Table of mean nearest-neighbour distance, net spin moment per atom and density of states near the Fermi level for films with (110) faces

The table lists the mean nearest-neighbour distance, net spin moment per atom and density of states near the Fermi level of 12 films with (110) faces, calculated with PBEsol in VASP.

\begin{tabular}{lrrrrr}
\hline
crystal & crystal structure & film & mean nearest-neighbour distance (Å) & net moment per atom (μB) & DOS within 0.2 eV of the Fermi level (states/eV per atom) \\
\hline
Co3Ni2Si10(110) & – & 10 Å, Ni at the surface & 2.29 & 0.04 & 0.464 \\
HfAlCo2(110) & – & 9 Å, Al at the surface & 2.52 & 0.21 & 0.797 \\
BeCo(110) & CsCl type & 14.5 Å & 2.21 & 0.23 & 0.999 \\
Co3Pd2(110) & I4/mmm & 5.5 Å & 2.45 & 1.27 & 1.216 \\
Fe2NiRu(110) & P4/mmm & 4.2 Å & 2.43 & 1.43 & 1.429 \\
MnZn(110) & CsCl type & 12.5 Å & 2.55 & 1.54 & 0.758 \\
Fe2RuPb(110) & Heusler & 6.5 Å & 2.60 & 1.57 & 1.157 \\
Fe2PdRu(110) & P4/mmm & 4.2 Å & 2.49 & 1.82 & 1.527 \\
Fe3CoNiPt(110) & P4mm & 7.5 Å & 2.41 & 1.85 & 0.957 \\
FeCo2Ru(110) & – & 8 Å, Ru at the surface & 2.39 & 1.90 & 0.980 \\
Fe2Ni(110) & I4/mmm & 3.5 Å & 2.38 & 2.15 & 1.081 \\
GdC2(110) & I4/mmm & 13.0 Å & 1.69 & 2.30 & 0.347 \\
\hline
\end{tabular}

Sorting the table by net spin moment per atom leaves the mean nearest-neighbour distance without a clear pattern. For the 6 crystals that contain cobalt, the mean net spin moment per atom comes to 0.92 μB. For the others it comes to 1.80 μB. Of the crystals listed, GdC2(110) has the largest net spin moment per atom, at 2.30 μB, and Co3Ni2Si10(110) the smallest, at 0.04 μB.